This section reports the density and volume per atom of 11 crystals of three elements. The values were calculated with GPAW, using PBE+U. Unlike the other columns, the mean atomic mass is obtained directly from the composition.

| crystal | density (g/cm³) | mean atomic mass (u) | volume per atom (Å³) |
|---|---|---|---|
| CoAgO2 (R-3m) | 7.645 | 49.70 | 10.79 |
| LiWO3 (cubic perovskite) | 6.738 | 47.76 | 11.77 |
| SrTiO3 (cubic perovskite) | 4.972 | 36.70 | 12.25 |
| MoTeO6 (P4mm) | 4.779 | 39.94 | 13.88 |
| CdCoF4 (Cmmm) | 4.877 | 41.22 | 14.04 |
| CrMoO6 (P4mm) | 3.393 | 30.49 | 14.92 |
| ZrTaF6 (Fm-3m) | 4.422 | 48.27 | 18.13 |
| AlCuSe2 (R-3m) | 4.543 | 62.12 | 22.71 |
| GaCuSe2 (P6_3/mmc) | 5.095 | 72.80 | 23.73 |
| PbClF (half-Heusler) | 6.032 | 87.22 | 24.01 |
| CsAu3O2 (P-3m1) | 7.267 | 125.97 | 28.79 |

When the crystals are compared in pairs, the one with the larger volume per atom usually also has the higher mean atomic mass. Compare CrMoO6 and CoAgO2: the volume per atom is larger for CrMoO6 (14.92 Å³ against 10.79 Å³), whereas the mean atomic mass of CrMoO6 is lower (30.49 u against 49.70 u). This does not follow the tendency. The volumes per atom range from 10.79 Å³ for CoAgO2 to 28.79 Å³ for CsAu3O2.